Table of density, volume per atom and formation energy: crystals that contain platinum

Using GPAW at the PBEsol level, I obtained the density, volume per atom and formation energy of 15 crystals that contain platinum, as listed below.

| crystal | structure | density (g/cm³) | volume per atom (Å³) | formation energy (eV/atom) |
|---|---|---|---|---|
| FeCoPt2B2 | Fmm2 | 13.7 | 10.66 | -0.053 |
| MnNi6Pt | P4/mmm | 11.1 | 11.27 | -0.045 |
| Al4Cu3Pt | P4/mmm | 7.6 | 13.45 | -0.378 |
| NiPt2Ru | P4/mmm | 16.9 | 13.55 | 0.065 |
| CoPtSiGe | Pm | 10.7 | 13.76 | -0.563 |
| PtSi | P2_13 | 12.5 | 14.77 | -0.508 |
| PtMo | Pmma | 16.2 | 14.87 | -0.348 |
| Pd2Pt6Si7Ge | Pm | 11.4 | 15.03 | -0.674 |
| TiPt | CsCl type | 13.0 | 15.49 | -0.765 |
| Co2PtGe6 | Immm | 8.8 | 15.69 | -0.267 |
| PtGe | P2_13 | 13.8 | 16.06 | -0.334 |
| Pt2Ge3 | Pnma | 11.7 | 17.32 | -0.451 |
| TiPt2Te2Se4 | C2/m | 7.8 | 23.74 | -0.490 |
| Pt4Pb7Sb | R3 | 13.1 | 24.88 | -0.157 |
| PtTe | wurtzite | 10.4 | 25.69 | -0.044 |

I looked for a connection between the density and the volume per atom but see none that is clear. The density is the mean atomic mass divided by the volume per atom. With the mass in u and the volume in Å³, I multiply by 1.6605 to get g/cm³. I find the largest volume per atom for PtTe (25.69 Å³) and the smallest for FeCoPt2B2 (10.66 Å³).

Whether all of these crystals can be made is not something these calculations show, and some exist only on paper.